The table below lists the band gaps of 13 crystals of space group Cm, as calculated with PBE in GPAW 26.7.0. Before the present calculations, all structures were relaxed with r2SCAN. The column with the mean atomic mass requires no calculation, since it is determined by the formula alone.

\begin{tabular}{lrr}
\hline
crystal & mean atomic mass (u) & band gap (eV) \\
\hline
TaAgW3 & 168.07 & 0.0 \\
Hg4TeSeS2 & 134.13 & 0.0 \\
Bi2Sb2Te4SeS & 128.29 & 0.5 \\
Cd5PbSe4S2 & 95.77 & 0.8 \\
NbW2Si5Ge & 74.85 & 0.0 \\
TaNb2C3 & 67.13 & 0.0 \\
Mg2ZnCdSe2S2 & 56.06 & 0.6 \\
MgGe2SnN4 & 43.04 & 0.9 \\
AlGa3P2N2 & 40.76 & 0.4 \\
MgZnS2 & 38.45 & 2.8 \\
MgZr2ZnO6 & 36.81 & 2.8 \\
Ga3AlN4 & 36.52 & 2.5 \\
MgZnGe2O6 & 33.09 & 0.6 \\
\hline
\end{tabular}

The band gap and the mean atomic mass tend to move in opposite directions: where the band gap is larger, the mean atomic mass is usually lower. An exception is Cd5PbSe4S2. Its band gap of 0.8 eV exceeds the 0.4 eV of AlGa3P2N2, but its mean atomic mass, 95.77 u, is higher than that of AlGa3P2N2, 40.76 u. For the 4 crystals that contain zinc, the band gap averages 1.7 eV, against 0.6 eV for the other crystals.